## On the band gaps of crystals of space group Pm that contain selenium

Calculations with HSE06 in VASP provide the band gaps of 15 crystals of space group Pm that contain selenium, which are set out in the table below. The geometries were not relaxed anew here, but taken from an earlier relaxation with PBE+D3(BJ). The mean atomic mass requires no calculation, since it is fixed by the chemical formula alone.

<table>
<tr><th>crystal</th><th>band gap (eV)</th><th>mean atomic mass (u)</th></tr>
<tr><td>SiSnSe2S2</td><td>0.811</td><td>61.5</td></tr>
<tr><td>WMo3Se3S5</td><td>1.286</td><td>72.4</td></tr>
<tr><td>Ta2Mo2Se3S5</td><td>0.000</td><td>79.3</td></tr>
<tr><td>Mo4Te2Se3S3</td><td>1.003</td><td>81.0</td></tr>
<tr><td>WMoSe2S2</td><td>1.418</td><td>83.6</td></tr>
<tr><td>AlInTeSe</td><td>1.335</td><td>87.1</td></tr>
<tr><td>ZrHfTeSeS2</td><td>0.000</td><td>90.1</td></tr>
<tr><td>W2Sn2Se5S3</td><td>0.000</td><td>91.3</td></tr>
<tr><td>Mo2Sn2TeSe7</td><td>0.000</td><td>92.5</td></tr>
<tr><td>W2Mo2Se7S</td><td>1.265</td><td>95.4</td></tr>
<tr><td>Ta2Mo2TeSe7</td><td>0.000</td><td>102.8</td></tr>
<tr><td>Sb4Te3Se3</td><td>0.367</td><td>110.7</td></tr>
<tr><td>W2Mo2Te5SeS2</td><td>1.053</td><td>111.7</td></tr>
<tr><td>Bi2SbAsTe5Se</td><td>0.317</td><td>133.2</td></tr>
<tr><td>Bi2Sb2Te5Se</td><td>0.286</td><td>137.8</td></tr>
</table>

Although the mean atomic mass of Sb4Te3Se3 (110.7 u) is almost identical to that of W2Mo2Te5SeS2 (111.7 u), the two differ markedly in band gap, with 0.367 eV against 1.053 eV. In this table, the mean atomic mass and the band gap do not appear to be related in any clear way. For the 5 crystals that contain tungsten, the band gap averages 1.004 eV, whereas for the remaining crystals it averages 0.412 eV.